The table contains 9 point defects in crystals that contain aluminium. For each crystal it shows the change in volume per atom, distance to the site's neighbours, maximum atomic spin moment and maximum gap near the Fermi level, calculated with PBE+D3(BJ) in VASP 6.6.1.

| crystal | crystal structure | defect | change in volume (%) | mean distance to neighbours (Å) | max. spin moment of an atom (μB) | max. gap near the Fermi level (eV) |
|---|---|---|---|---|---|---|
| AlClO | Pmmn | N-doped, cell of 24 atoms | 0.8 | 1.962 | 0.5 | 4.673 |
| Al3NO3 | R-3m | C-doped, cell of 28 atoms | 1.4 | 1.961 | 0.4 | 2.340 |
| Al2SeS | P-6m2 | 12.5% P | -0.9 | 2.295 | 0.2 | 0.684 |
| Al4SeS3 | P3m1 | P-doped, cell of 32 atoms | -0.4 | 2.286 | 0.2 | 0.596 |
| AlBN2 | Cm | 11.1% Zn | 3.6 | 1.956 | 0.2 | 2.960 |
| AlInO3 | R3m | 16.7% N | 1.5 | 1.954 | 0.6 | 0.948 |
| AlPS4 | P222 | F-doped, cell of 24 atoms | -1.4 | 2.370 | 0.2 | 1.697 |
| Al8Se7S | P3m1 | As-doped, cell of 64 atoms | -0.3 | 2.396 | 0.2 | 0.707 |
| Al4Se3S | P3m1 | Fe-doped, cell of 32 atoms | -1.2 | 2.383 | 2.7 | 0.230 |

- In general, the change in volume per atom is smaller where the distance to the site's neighbours is larger, although there are exceptions.
- Compare As-doped Al8Se7S and Al2SeS with 12.5% P. As-doped Al8Se7S has the larger distance to the site's neighbours, 2.396 Å against 2.295 Å. Its change in volume per atom, however, is larger: -0.3 % against -0.9 %.
- The change in volume per atom is largest for AlBN2 with 11.1% Zn, at 3.6 %, and smallest for F-doped AlPS4, at -1.4 %.
- If we take the 5 crystals that contain sulfur, their average change in volume per atom is -0.8 %. The remaining crystals average 1.8 %.
- N-doped AlClO and AlBN2 with 11.1% Zn have nearly the same distance to the site's neighbours (1.962 Å and 1.956 Å), but clearly different changes in volume per atom (0.8 % and 3.6 %).